The minimum direct gaps of selected crystals that contain tin, as calculated

What follows is a table of minimum direct gaps for 8 crystals that contain tin, computed with GPAW at the TASK level. Structural relaxation was done in a separate, earlier step with PBEsol, and the values here were computed on the resulting structures. Unlike the other columns, the mean atomic mass is not calculated in these runs. It is derived from the formula alone.

```
crystal                    mean atomic mass (u)  minimum direct gap (eV)
HfNiSn (half-Heusler)                       119                     1.71
SnPbO3 (cubic perovskite)                    75                     4.22
Ba2ZrSnO6 (P4/mmm)                           58                     3.99
Si4GeSn (Imm2)                               51                     0.70
Si7Sn (P-4m2)                                39                     0.75
Ca2ZrSnO6 (P4/mmm)                           39                     4.79
Mg4CdSnO6 (P-3m1)                            35                     1.33
Si5SnN8 (I-4)                                27                     4.81
```

Of all entries, Si5SnN8 has the largest minimum direct gap, at 4.81 eV, while Si4GeSn has the smallest minimum direct gap, at 0.70 eV. No clear trend connects the minimum direct gap with the mean atomic mass here. Taken together, the 4 crystals in the table that contain oxygen reach a mean minimum direct gap of 3.58 eV, while the others average 1.99 eV.